The formation energy, maximum zone-centre phonon frequency without LO shift and mean nearest-neighbour distance in this table belong to 9 crystals that contain gallium and result from calculations with PET-MAD-S 1.6 in UPET.

| crystal | formation energy (eV/atom) | max. phonon at Γ, no LO shift (cm⁻¹) | mean nearest-neighbour distance (Å) |
|---|---|---|---|
| AlGa2AsN4 (Pm) | -0.43 | 877 | 1.8986 |
| ScAlGaN3 (P3m1) | -1.26 | 741 | 2.1019 |
| GaBP2 (Ima2) | -0.26 | 709 | 2.0833 |
| YGa2N3 (Cm) | -0.88 | 699 | 1.9906 |
| Ga2SbP (R3m) | -0.29 | 344 | 2.4382 |
| HfGaAs2F (P-6m2) | -1.01 | 298 | 2.3938 |
| Ta3V3GaGe (R3) | -0.23 | 293 | 2.5414 |
| GaAs (wurtzite) | -0.43 | 260 | 2.4554 |
| Ga3In3SbAs5 (Cm) | -0.35 | 250 | 2.5354 |

Sort the table by mean nearest-neighbour distance, and the maximum zone-centre phonon frequency without LO shift mostly decreases along it. ScAlGaN3 and YGa2N3 go against the tendency. The mean nearest-neighbour distance of ScAlGaN3 is larger (2.1019 Å, compared with 1.9906 Å), and still its maximum zone-centre phonon frequency without LO shift is higher: 741 cm⁻¹ compared with 699 cm⁻¹. Ta3V3GaGe has the largest mean nearest-neighbour distance in the table, 2.5414 Å, and AlGa2AsN4 has the smallest, 1.8986 Å.